# Calculated effective hole mass and formation energy of crystals of space group P3m1

The table lists the effective hole mass and formation energy of 12 crystals of space group P3m1, calculated with PBE in SIESTA 5.4.2.

```json
[
  {"crystal": "BaLiLaHf3O9", "hole mass (mₑ)": 1.570, "formation energy (eV/atom)": -3.29},
  {"crystal": "MgZn2CdO4", "hole mass (mₑ)": 0.741, "formation energy (eV/atom)": -1.66},
  {"crystal": "MgZn4CdO6", "hole mass (mₑ)": 0.618, "formation energy (eV/atom)": -1.57},
  {"crystal": "Zn5GeO6", "hole mass (mₑ)": 3.032, "formation energy (eV/atom)": -1.43},
  {"crystal": "MgZnGe2O4", "hole mass (mₑ)": 3.436, "formation energy (eV/atom)": -1.37},
  {"crystal": "Mg3CdSe2S2", "hole mass (mₑ)": 0.580, "formation energy (eV/atom)": -1.21},
  {"crystal": "Zn5Cd3S8", "hole mass (mₑ)": 0.566, "formation energy (eV/atom)": -0.82},
  {"crystal": "CdZnS2", "hole mass (mₑ)": 0.408, "formation energy (eV/atom)": -0.79},
  {"crystal": "AlGa2B3N6", "hole mass (mₑ)": 0.684, "formation energy (eV/atom)": -0.76},
  {"crystal": "MgZn5Hg2Te8", "hole mass (mₑ)": 0.217, "formation energy (eV/atom)": -0.38},
  {"crystal": "ZnSnTeSe", "hole mass (mₑ)": 0.314, "formation energy (eV/atom)": -0.31},
  {"crystal": "Ga5In3P8", "hole mass (mₑ)": 0.244, "formation energy (eV/atom)": -0.31}
]
```

The formation energy is mostly lower where the effective hole mass is larger, though not in every case. The tendency does not hold for MgZnGe2O4 and MgZn2CdO4. Although MgZnGe2O4 has the larger effective hole mass, 3.436 mₑ compared with 0.741 mₑ, its formation energy of -1.37 eV/atom is higher than the -1.66 eV/atom of MgZn2CdO4. The mean formation energy is -1.86 eV/atom among the 5 crystals that contain oxygen and -0.65 eV/atom among the others.